In the following table, 17 crystals that contain calcium are compared by their formation energy and band gap on the k-point mesh, as calculated with PBE+U in VASP 6.6.1. Gaps under 0.1 eV are given as zero. Unlike the other columns, the mean atomic mass is derived from the formula rather than from the calculations.

\begin{tabular}{lrrr}
\hline
crystal & formation energy (eV/atom) & mean atomic mass (u) & gap on the k-point mesh (eV) \\
\hline
CaMnF4 (I4/mcm) & -3.58 & 28.5 & 4.27 \\
K4CaCo3F12 (P-1) & -2.93 & 30.1 & 3.28 \\
CaFe2F8 (I422) & -2.92 & 27.6 & 2.89 \\
Ca3GaFeO6 (R-3c) & -2.69 & 31.1 & 2.62 \\
Ca2MnGeO5 (Cm) & -2.68 & 32.0 & 1.77 \\
Ca4CrRe2O12 (R-3m) & -2.67 & 40.9 & 0.00 \\
Ca3TbMn4O12 (Pm) & -2.66 & 34.5 & 0.00 \\
CaV2GeO8 (C2/c) & -2.53 & 28.5 & 2.85 \\
Ba4CaCr5O15 (P4/m) & -2.52 & 43.6 & 0.00 \\
Ca3FeCoO6 (R-3c) & -2.45 & 30.1 & 0.56 \\
Ca3NiRhO6 (R-3c) & -2.38 & 34.3 & 0.00 \\
Ca2NdFe3O7 (Pmm2) & -2.38 & 38.8 & 0.00 \\
CaCo2B2O7 (R3c) & -2.27 & 24.3 & 0.32 \\
CaFe2O4 (Pnma) & -2.21 & 30.8 & 2.11 \\
CaCo2C2O7 (R32) & -1.93 & 24.5 & 1.95 \\
CaNi2O4 (P2/c) & -1.69 & 31.6 & 0.34 \\
CaEu2Al3Si3 (P6\_3/mmc) & -0.43 & 56.6 & 0.00 \\
\hline
\end{tabular}

Ca3GaFeO6 and CaNi2O4 have nearly the same mean atomic mass (31.1 u and 31.6 u), but their band gap on the k-point mesh differs clearly: 2.62 eV against 0.34 eV. Crystals with a higher mean atomic mass generally have a smaller band gap on the k-point mesh. Compared with CaCo2B2O7, Ca3GaFeO6 has a higher mean atomic mass (31.1 u versus 24.3 u) but a larger band gap on the k-point mesh (2.62 eV versus 0.32 eV), contrary to the general pattern.